## Computed data for crystals of space group P-43m: transverse speed of sound and longitudinal speed of sound

Listed below are the transverse speed of sound and longitudinal speed of sound of 8 crystals of space group P-43m. All values were calculated with PBEsol in VASP.

```json
[
  {"crystal": "Ti3SiC4", "transverse speed of sound (km/s)": 3.56, "longitudinal speed of sound (km/s)": 8.060},
  {"crystal": "Mg3ZnO4", "transverse speed of sound (km/s)": 3.54, "longitudinal speed of sound (km/s)": 7.260},
  {"crystal": "GaB3As4", "transverse speed of sound (km/s)": 4.11, "longitudinal speed of sound (km/s)": 6.648},
  {"crystal": "B4Sb3As", "transverse speed of sound (km/s)": 3.94, "longitudinal speed of sound (km/s)": 6.291},
  {"crystal": "Ti4PdPt3Si4", "transverse speed of sound (km/s)": 2.92, "longitudinal speed of sound (km/s)": 5.691},
  {"crystal": "Ti4Pt4Si3Ge", "transverse speed of sound (km/s)": 2.77, "longitudinal speed of sound (km/s)": 5.413},
  {"crystal": "Li4Zn4SbP3", "transverse speed of sound (km/s)": 3.29, "longitudinal speed of sound (km/s)": 5.400},
  {"crystal": "YSc3Pt4Sb4", "transverse speed of sound (km/s)": 2.46, "longitudinal speed of sound (km/s)": 4.556}
]
```

The crystals with a higher longitudinal speed of sound mostly also have a higher transverse speed of sound. One exception is Ti3SiC4, whose longitudinal speed of sound (8.060 km/s) is higher than that of GaB3As4 (6.648 km/s) while its transverse speed of sound (3.56 km/s) is lower than that of GaB3As4 (4.11 km/s).

The same holds for Mg3ZnO4 and B4Sb3As: although the longitudinal speed of sound of Mg3ZnO4 (7.260 km/s) is higher than that of B4Sb3As (6.291 km/s), the transverse speed of sound of Mg3ZnO4 (3.54 km/s) is lower than that of B4Sb3As (3.94 km/s). The 3 crystals that contain platinum have a mean longitudinal speed of sound of 5.220 km/s, the others one of 6.732 km/s.